The following table gives the maximum atomic spin moments of 15 crystals that contain oxygen, as calculated in GPAW with PBEsol. Structural relaxation was done in advance with r2SCAN, and these calculations start from the relaxed structures. The mean atomic mass in the table is not a result of the calculations. It follows directly from the formula.

\begin{tabular}{lrrr}
\hline
crystal & structure & mean atomic mass (u) & max. spin moment of an atom (μB) \\
\hline
Cu2H3ClO3 & P2\_1/m & 24 & 0.011 \\
HfTi2TaO8 & C2/m & 49 & 0.285 \\
ZnGa2In2CuO8 & Pm & 45 & 0.597 \\
HfTiTaRuO8 & P-1 & 53 & 0.765 \\
TiTaV2O8 & Pm & 38 & 1.395 \\
TiTaNbVO8 & Pm & 42 & 1.863 \\
HfTiNbMoO8 & P2 & 45 & 1.953 \\
Ba2CoWO6 & Fm-3m & 61 & 2.557 \\
CoWPb2O6 & Fm-3m & 75 & 2.591 \\
FeCO3 & R-3c & 23 & 3.450 \\
Li7Mn4IrO12 & C2 & 27 & 3.451 \\
MgFeO2 & P4/mmm & 28 & 3.480 \\
CdFe2O4 & I4\_1/amd & 41 & 3.683 \\
FeBO3 & R-3c & 23 & 3.764 \\
AlFeBi2O6 & R3 & 60 & 3.894 \\
\hline
\end{tabular}

Knowing the mean atomic mass of a crystal in this table says little about its maximum atomic spin moment.